Listed are 12 crystals of two elements with their mean nearest-neighbour distance, density of states near the Fermi level, density and degree of spin polarisation near the Fermi level, each calculated with WC in GPAW 26.7.0.

\begin{tabular}{lrrrrr}
\hline
crystal & structure & mean nearest-neighbour distance (Å) & DOS within 0.2 eV of the Fermi level (states/eV per atom) & density (g/cm³) & degree of spin polarisation (\%) \\
\hline
CrB2 & P6/mmm & 1.89 & 0.803 & 5.452 & 52.4 \\
MnN & rock salt & 2.03 & 0.600 & 6.825 & 21.0 \\
CrSi2 & fluorite & 2.43 & 0.892 & 4.068 & 14.1 \\
FeNi & CsCl type & 2.44 & 1.586 & 8.487 & 78.7 \\
AlCo & R-3m & 2.47 & 0.963 & 5.918 & 23.1 \\
GaFe3 & P6\_3/mmc & 2.48 & 0.799 & 8.376 & 11.8 \\
CoCu2 & CdI2 type & 2.48 & 0.766 & 9.268 & 53.9 \\
CoGe & CsCl type & 2.51 & 0.755 & 9.025 & 45.5 \\
FePd & CsCl type & 2.61 & 1.450 & 9.859 & 82.8 \\
FePt & CsCl type & 2.62 & 1.361 & 15.048 & 80.4 \\
CoAg & P4/mmm & 2.65 & 1.195 & 10.035 & 75.9 \\
MgMn & CsCl type & 2.73 & 0.671 & 4.220 & 24.8 \\
\hline
\end{tabular}

On the whole, the degree of spin polarisation near the Fermi level rises with the density, though not in every case. An exception is GaFe3: its density is higher than that of MgMn (8.376 g/cm³ against 4.220 g/cm³), yet its degree of spin polarisation near the Fermi level is lower (11.8 % against 24.8 %).